### Table of minimum direct gap, effective hole mass and formation energy for crystals of space group P3m1 that contain tellurium

Calculated values of minimum direct gap, effective hole mass and formation energy for 9 crystals of space group P3m1 that contain tellurium follow. Method: PBE+D3(BJ), program: VASP 6.6.1.

| crystal | minimum direct gap (eV) | hole mass (mₑ) | formation energy (eV/atom) |
|---|---|---|---|
| AlGaTe2 | 1.0 | 0.252 | -0.301 |
| Al8Te4Se3S | 1.1 | 0.353 | -0.457 |
| Ga8TeSe7 | 0.5 | 0.273 | -0.513 |
| WMoTe2S2 | 1.4 | 0.856 | -0.525 |
| Zn4TeSe2S | 0.4 | 0.269 | -0.596 |
| Mo2TeS3 | 1.0 | 0.915 | -0.776 |
| LaAlTe3 | 0.5 | 0.527 | -0.832 |
| WMo3TeS7 | 1.2 | 1.088 | -0.870 |
| Sc2Te2ICl | 1.4 | 0.606 | -1.466 |

Of all entries, WMo3TeS7 reaches the largest effective hole mass (1.088 mₑ), while AlGaTe2 has the smallest (0.252 mₑ). The formation energy and the effective hole mass tend to move in opposite directions across the table. Counterexample: Al8Te4Se3S, formation energy -0.457 eV/atom, effective hole mass 0.353 mₑ, against Zn4TeSe2S, formation energy -0.596 eV/atom, effective hole mass 0.269 mₑ. The formation energy is higher for Al8Te4Se3S, the effective hole mass larger. WMoTe2S2 and LaAlTe3 also go against the tendency. The formation energy of WMoTe2S2 is higher, -0.525 eV/atom compared with -0.832 eV/atom, while the effective hole mass of WMoTe2S2 is larger, 0.856 mₑ compared with 0.527 mₑ for LaAlTe3.